Calculated distance to the site's neighbours, density of states near the Fermi level and change in volume per atom, point defects in crystals that contain tin

The table lists distance to the site's neighbours, density of states near the Fermi level and change in volume per atom for 9 point defects in crystals that contain tin. I calculated all values with r2SCAN in the unnamed plane-wave code.

| crystal | crystal structure | defect | mean distance to neighbours (Å) | DOS within 0.4 eV of the Fermi level (states/eV per atom) | change in volume (%) |
|---|---|---|---|---|---|
| Ge7Sn | R3m | Ga-doped, cell of 32 atoms | 2.4513 | 0.09 | -0.2 |
| SnC | P3m1 | B-doped, cell of 24 atoms | 1.5864 | 0.08 | 0.9 |
| ZrTiSn2 | Pmn2_1 | Pb-doped, cell of 32 atoms | 3.0610 | 0.50 | 0.5 |
| Au5Sn | R32 | Mo-doped, cell of 24 atoms | 2.8759 | 0.41 | -1.7 |
| In3Au2Sn | R-3m | 8.33% Cd | 2.9615 | 0.32 | 1.3 |
| Ge5Sn3 | Pm | 16.7% Ga | 2.4897 | 0.15 | -3.0 |
| GeSn | Imm2 | 10% As | 2.7143 | 0.19 | 1.2 |
| SnSb2Te2S2 | R-3m | 25% Ag | 2.8045 | 0.31 | -2.2 |
| AuSn | NiAs type | 12.5% Si | 2.6445 | 0.35 | -2.9 |

Crystals with a larger distance to the site's neighbours mostly have a higher density of states near the Fermi level too. One exception: SnSb2Te2S2 with 25% Ag has a larger distance to the site's neighbours than AuSn with 12.5% Si, 2.8045 Å against 2.6445 Å, but its density of states near the Fermi level is lower, 0.31 states/eV per atom against 0.35 states/eV per atom. Of all entries, Pb-doped ZrTiSn2 has the highest density of states near the Fermi level (0.50 states/eV per atom) and B-doped SnC the lowest (0.08 states/eV per atom).